None of the numbers below were measured. The density of states near the Fermi level, mean nearest-neighbour distance and surface energy of these 13 films that contain titanium were calculated with r2SCAN in VASP.

| crystal | crystal structure | film | DOS within 0.2 eV of the Fermi level (states/eV per atom) | mean nearest-neighbour distance (Å) | surface energy (J/m²) |
|---|---|---|---|---|---|
| TiMo(010) | Cmmm | 6.9 Å | 1.174 | 2.666 | 2.35 |
| Ti3CN2(100) | C2/m | 9.0 Å | 0.412 | 2.046 | 3.52 |
| TiNbCu2(110) | P4mm | 8.8 Å | 0.826 | 2.562 | 2.08 |
| TiNbSi4(001) | C2/m | 21.5 Å | 0.401 | 2.484 | 1.59 |
| TiNiSiGe(100) | Pmn2_1 | 7.7 Å | 0.473 | 2.406 | 1.24 |
| TiWSi2(100) | Pmn2_1 | 7.9 Å | 0.644 | 2.431 | 1.98 |
| TiAl(101) | P4/mmm | 4.6 Å | 1.410 | 2.760 | 1.91 |
| TiAl2CoNi2(010) | Amm2 | 4.0 Å | 0.689 | 2.275 | 1.83 |
| TiC(001) | rock salt | 10.7 Å | 0.132 | 2.128 | 1.80 |
| TiGe2(010) | Fddd | 6.4 Å | 0.451 | 2.601 | 1.26 |
| ZrTiN2(010) | C2/m | 6.2 Å | 0.490 | 2.047 | 2.82 |
| Ti2Cu(100) | I4/mmm | 4.3 Å | 1.312 | 2.602 | 2.25 |
| TiSi(100) | Cmmm | 3.6 Å | 0.942 | 2.665 | 1.65 |

Here density of states near the Fermi level and mean nearest-neighbour distance go hand in hand. Where the density of states near the Fermi level is higher, the mean nearest-neighbour distance is usually larger too. Not every crystal fits. TiAl2CoNi2(010) has a density of states near the Fermi level of 0.689 states/eV per atom and TiGe2(010) one of 0.451 states/eV per atom, so the density of states near the Fermi level of TiAl2CoNi2(010) is higher. Yet the mean nearest-neighbour distance of TiAl2CoNi2(010) is smaller: 2.275 Å against 2.601 Å. Of all the crystals here, TiAl(101) has the largest mean nearest-neighbour distance (2.760 Å) and Ti3CN2(100) the smallest (2.046 Å).